# Calculated volume per atom and density of crystals of four elements

The volume per atom and density of 10 crystals of four elements were computed with PET-OMat-S in UPET. The table collects the results. Mean atomic masses are taken from the formulas, not from the calculations.

| crystal | structure | volume per atom (Å³) | mean atomic mass (u) | density (g/cm³) |
|---|---|---|---|---|
| Sr2MgIrO6 | Fm-3m | 12.7 | 48.8 | 6.396 |
| ZrSiGe2O8 | C2 | 17.9 | 32.7 | 3.029 |
| ScGa2InN4 | P3m1 | 13.6 | 44.4 | 5.436 |
| Sr2MgOsO6 | Fm-3m | 12.7 | 48.6 | 6.374 |
| SrYCoO4 | Cmmm | 12.2 | 42.8 | 5.803 |
| VSn2SbO6 | Amm2 | 18.0 | 50.6 | 4.670 |
| In2B4P3N3 | Cm | 12.0 | 34.0 | 4.699 |
| BaLaCo2O6 | P4/mmm | 12.1 | 49.0 | 6.753 |
| NaZnHCl2 | Pmmm | 17.7 | 32.1 | 2.999 |
| Ti2SiPb3O9 | P4/mmm | 11.9 | 59.3 | 8.271 |

The volume per atom ranges from 11.9 Å³ for Ti2SiPb3O9 to 18.0 Å³ for VSn2SbO6. In general, a larger volume per atom goes with a lower density, with some exceptions. Compare Sr2MgIrO6 and In2B4P3N3. The volume per atom is 12.7 Å³ for Sr2MgIrO6 and 12.0 Å³ for In2B4P3N3. The density of Sr2MgIrO6, 6.396 g/cm³, is nevertheless higher than that of In2B4P3N3, 4.699 g/cm³. The higher density of Sr2MgIrO6 relative to In2B4P3N3 comes from its heavier atoms. The mean atomic mass is 48.8 u for Sr2MgIrO6 and 34.0 u for In2B4P3N3. This outweighs the larger volume per atom of Sr2MgIrO6. In2B4P3N3 and Ti2SiPb3O9 have nearly the same volume per atom, 12.0 Å³ and 11.9 Å³. Their densities differ clearly, 4.699 g/cm³ against 8.271 g/cm³.